Work function and density of states near the Fermi level computed for films with (0001) faces that contain tin

GPAW was used to calculate the work function and density of states near the Fermi level of 6 films with (0001) faces that contain tin with PBEsol, and the results were entered in the table.

| crystal | crystal structure | film | work function (eV) | DOS within 0.2 eV of the Fermi level (states/eV per atom) |
|---|---|---|---|---|
| Fe3Sn(0001) | P6_3/mmc | 4.3 Å | 4.6 | 1.114 |
| SnBi(0001) | – | 8 Å, Sn at the surface | 4.3 | 0.741 |
| Ti6SnPb(0001) | – | 10 Å, Sn at the surface | 4.3 | 1.269 |
| Mg3Cd3Sn2(0001) | – | 10 Å, Cd at the surface | 4.0 | 0.382 |
| Ge2Sn2H(0001) | – | 14 Å, H-capped, H at the surface | 4.5 | 0.024 |
| Fe6GeSn(0001) | – | 8 Å, Ge at the surface | 4.7 | 0.763 |

No crystal in the table exceeded Ti6SnPb(0001) in density of states near the Fermi level, which came to 1.269 states/eV per atom, and none fell below Ge2Sn2H(0001), at 0.024 states/eV per atom. The work function of a crystal here gave no useful indication of its density of states near the Fermi level.